**Sheets that contain sulfur: electron affinity and band gap**

The table lists the electron affinity and band gap of 8 sheets that contain sulfur. All values were calculated with PBE in GPAW 26.7.0. The structures used here come from an earlier relaxation with rev-vdW-DF2.

| crystal | form | electron affinity (eV) | band gap (eV) |
|---|---|---|---|
| GePbS3 | single layer | 3.4 | 2.24 |
| GeS | 3 layers | 3.5 | 1.40 |
| Ge2SeS | 4 layers | 3.6 | 1.11 |
| WS2 | 3 layers | 4.0 | 1.25 |
| MoS2 | 4 layers | 4.3 | 1.03 |
| Ge2Sb2S5 | 2 layers | 4.9 | 0.46 |
| Sc2Ge2S5 | 2 layers | 5.0 | 1.00 |
| MnPtS4 | single layer | 5.5 | 0.62 |

Crystals with a larger electron affinity mostly have a smaller band gap. This is a trend, not a strict rule. The trend does not hold for WS2 and Ge2SeS. WS2 has an electron affinity of 4.0 eV and Ge2SeS one of 3.6 eV. Still, the band gap of WS2 is larger: 1.25 eV against 1.11 eV.